Calculated maximum atomic spin moment and maximum gap near the Fermi level of point defects in crystals that contain magnesium

We calculated the maximum atomic spin moment and maximum gap near the Fermi level for 6 point defects in crystals that contain magnesium with HSE06@PBE in GPAW 26.7.0. The results are given in the table. We took the crystal structures as previously relaxed with LDA.

| crystal | crystal structure | defect | max. spin moment of an atom (μB) | max. gap near the Fermi level (eV) |
|---|---|---|---|---|
| MgZnO2 | P-4m2 | Ag-doped, cell of 32 atoms | 0.323 | 1.753 |
| MgGeN2 | Pna2_1 | 6.25% C | 0.220 | 1.952 |
| Mg2SiSnN4 | I-4 | N interstitial, cell of 33 atoms | 0.203 | 2.174 |
| MgSiO3 | C2/m | N-doped, cell of 30 atoms | 0.271 | 3.248 |
| MgSiN2 | Pna2_1 | C-doped, cell of 32 atoms | 0.194 | 3.391 |
| Mg4I3Br5 | – | 16.7% S, sheet | 0.349 | 3.617 |

The largest maximum gap near the Fermi level in the table belonged to Mg4I3Br5 with 16.7% S, at 3.617 eV, while Ag-doped MgZnO2 had the smallest maximum gap near the Fermi level, at 1.753 eV. Knowing the maximum atomic spin moment of a crystal in this set did not tell us much about its maximum gap near the Fermi level.